### Table of volume per atom and effective hole mass for crystals of space group P222_1

Calculated with PBEsol in VASP: volume per atom and effective hole mass for 8 crystals of space group P222_1. Mean atomic mass is taken from the formula alone.

<table>
<tr><th>crystal</th><th>mean atomic mass (u)</th><th>volume per atom (Å³)</th><th>hole mass (mₑ)</th></tr>
<tr><td>AlGaCu2Se4</td><td>67.5</td><td>21.4</td><td>0.2</td></tr>
<tr><td>MgZnCd2Se4</td><td>78.8</td><td>26.1</td><td>0.3</td></tr>
<tr><td>SiGeO4</td><td>27.5</td><td>15.5</td><td>5.3</td></tr>
<tr><td>MgZnCd2Te4</td><td>103.1</td><td>32.3</td><td>0.2</td></tr>
<tr><td>CaMgPb2P4</td><td>75.3</td><td>28.3</td><td>0.3</td></tr>
<tr><td>Mg4HfTiS8</td><td>41.4</td><td>20.5</td><td>0.7</td></tr>
<tr><td>ScInAg2S4</td><td>63.0</td><td>23.5</td><td>1.8</td></tr>
<tr><td>MgZnCd2S4</td><td>55.3</td><td>22.7</td><td>0.4</td></tr>
</table>

Crystals with a higher mean atomic mass mostly have a larger volume per atom, with some exceptions. Compare AlGaCu2Se4 and ScInAg2S4. AlGaCu2Se4 has a higher mean atomic mass (67.5 u vs 63.0 u), but its volume per atom is smaller: 21.4 Å³ vs 23.5 Å³. The 5 crystals that contain magnesium have a mean volume per atom of 26.0 Å³, the rest 20.1 Å³.